Calculated elastic constant C33 and minimum optical phonon frequency for crystals of space group P3m1

For 11 crystals of space group P3m1, elastic constant C33 and minimum optical phonon frequency were calculated with MACE-MPA-0 using MACE and are tabulated below.

\begin{tabular}{lrr}
\hline
crystal & C33 (GPa) & min. optical phonon at Γ (cm⁻¹) \\
\hline
Mg2HgS3 & 87 & 22.94 \\
Mg2Mn4SeS5 & 62 & 33.71 \\
MgCd2CuO4 & 160 & 34.94 \\
CaZnTeSe & 55 & 40.80 \\
SiGe3Sn2 & 97 & 42.86 \\
Al6Sb2As3P & 99 & 43.79 \\
HfTa2NbCo6Ge2 & 326 & 62.62 \\
CoNiRuSi6 & 251 & 71.99 \\
MgVN2 & 307 & 83.83 \\
CaTiTeO2 & 130 & 106.48 \\
AlNiCu & 265 & 107.00 \\
\hline
\end{tabular}

Where the minimum optical phonon frequency is higher, the elastic constant C33 is mostly higher as well. Compared with HfTa2NbCo6Ge2, CaTiTeO2 has the higher minimum optical phonon frequency (106.48 cm⁻¹ against 62.62 cm⁻¹), yet its elastic constant C33 of 130 GPa is lower than the 326 GPa of HfTa2NbCo6Ge2. For CaTiTeO2 the minimum optical phonon frequency is 106.48 cm⁻¹ and the elastic constant C33 130 GPa, for AlNiCu they are 107.00 cm⁻¹ and 265 GPa. Similar minimum optical phonon frequency, clearly different elastic constant C33.